**Calculated density of states near the Fermi level, distance to the site's neighbours and change in volume per atom for point defects in crystals that contain zirconium**

The density of states near the Fermi level, distance to the site's neighbours and change in volume per atom given here for 12 point defects in crystals that contain zirconium are results of PBEsol calculations carried out with VASP.

```
crystal,crystal structure,defect,DOS within 0.4 eV of the Fermi level (states/eV per atom),mean distance to neighbours (Å),change in volume (%)
Mg3Zr2Ti2Cd,I4mm,25% Ta,0.72,3.0313,-2.14
ZrHfN2,C2/m,25% C,0.28,2.2661,2.10
Zr2TaC2N,I4/mmm,"Sn-doped, cell of 30 atoms",0.29,2.3072,0.27
ZrAl3,I4/mmm,"Zn-doped, cell of 32 atoms",0.26,2.8841,-0.14
ZrHfCN,R3m,"Se-doped, cell of 28 atoms",0.26,2.5196,4.50
ZrTa2C3,C2/m,12.5% W,0.32,2.2355,-0.65
ZrC,rock salt,"W-doped, cell of 32 atoms",0.21,2.2393,-1.66
ZrZn4As2P2,P4/mmm,12.5% Te,0.19,2.9055,1.42
ZrNb3C4,R-3m,6.25% P,0.31,2.4322,2.71
Zr3Hf2Al,R32,"Nb-doped, cell of 24 atoms",0.92,3.0836,-0.91
Zr3HfN4,Pm-3m,"Ta-doped, cell of 32 atoms",0.30,2.2762,-0.53
Zr3HfCN3,R3m,"S-doped, cell of 32 atoms",0.27,2.4754,2.88
```

Sorting by the density of states near the Fermi level does not bring the distance to the site's neighbours into any recognisable order.